For 10 crystals of space group P4mm, the formation energy, maximum zone-centre phonon frequency without LO shift and density given here come from r2SCAN calculations run in VASP. Values of mean atomic mass come from the chemical formula rather than from the calculations.

```
crystal,formation energy (eV/atom),mean atomic mass (u),"max. phonon at Γ, no LO shift (cm⁻¹)",density (g/cm³)
MoTeO6,-1.49,40,988.5,4.91
YSc2InN4,-1.55,44,622.1,5.74
K2Mg2SbP,-0.74,47,307.3,2.73
BaTiO3,-3.45,47,530.1,5.91
WMoO6,-2.18,47,1029.0,5.56
SrTi2PbO6,-3.04,49,775.6,6.60
PbTiO3,-2.58,61,710.5,7.82
Rb2Mg2SbP,-0.73,62,299.6,3.39
Cs2Mg2SbP,-0.73,78,294.4,3.95
TiAlIrRu,-1.01,92,424.8,10.91
```

WMoO6 has the highest maximum zone-centre phonon frequency without LO shift in the table (1029.0 cm⁻¹), and Cs2Mg2SbP has the lowest maximum zone-centre phonon frequency without LO shift (294.4 cm⁻¹). In general, the formation energy is lower where the maximum zone-centre phonon frequency without LO shift is higher. The tendency does not hold for MoTeO6 and BaTiO3. With a higher maximum zone-centre phonon frequency without LO shift (988.5 cm⁻¹ against 530.1 cm⁻¹), MoTeO6 still has a higher formation energy (-1.49 eV/atom against -3.45 eV/atom). In K2Mg2SbP 307.3 cm⁻¹, Rb2Mg2SbP 299.6 cm⁻¹, Cs2Mg2SbP 294.4 cm⁻¹, one element moves down its group and the maximum zone-centre phonon frequency without LO shift falls throughout. For the 3 crystals that contain phosphorus, the mean maximum zone-centre phonon frequency without LO shift comes to 300.4 cm⁻¹, while the other crystals give 725.8 cm⁻¹.